Calculated mean nearest-neighbour distance and density of crystals of space group Pmc2_1

With PET-MAD-S 1.6 in UPET 0.3.1, the mean nearest-neighbour distance and density were calculated for 14 crystals of space group Pmc2_1, and the table collects the results. Only the mean atomic mass is taken directly from the formula.

| crystal | mean nearest-neighbour distance (Å) | mean atomic mass (u) | density (g/cm³) |
|---|---|---|---|
| Cs2Pb2I3Br3 | 3.2254 | 130 | 5.073 |
| K2SrCdSb2 | 3.1975 | 87 | 4.300 |
| Na2SrCdSb2 | 3.0918 | 82 | 4.611 |
| ZrTiSi2 | 2.5330 | 49 | 4.954 |
| MgZnS2 | 2.3659 | 38 | 3.021 |
| CoNiGe2 | 2.3175 | 66 | 8.359 |
| Ni2SiGe | 2.2942 | 55 | 7.175 |
| CaF2 | 2.2600 | 26 | 3.069 |
| HfTiSiC | 2.2419 | 67 | 8.462 |
| Zn2SO | 2.0727 | 45 | 4.858 |
| ZnInNO | 2.0351 | 53 | 6.314 |
| InAlN2 | 1.9575 | 42 | 5.532 |
| ZnGaNO | 1.9181 | 41 | 5.884 |
| ZnAlNO | 1.8652 | 31 | 4.616 |

- The mean nearest-neighbour distance of Cs2Pb2I3Br3, 3.2254 Å, is the largest in the table, and that of ZnAlNO, 1.8652 Å, is the smallest.
- Where the mean nearest-neighbour distance is larger, the mean atomic mass is mostly higher too.
- A counterexample is MgZnS2, whose mean nearest-neighbour distance of 2.3659 Å is larger than the 2.0351 Å of ZnInNO, while its mean atomic mass, 38 u, is lower than the 53 u found for ZnInNO.
- The mean nearest-neighbour distance hardly separates Cs2Pb2I3Br3 from K2SrCdSb2, at 3.2254 Å and 3.1975 Å, while the mean atomic mass does, at 130 u and 87 u.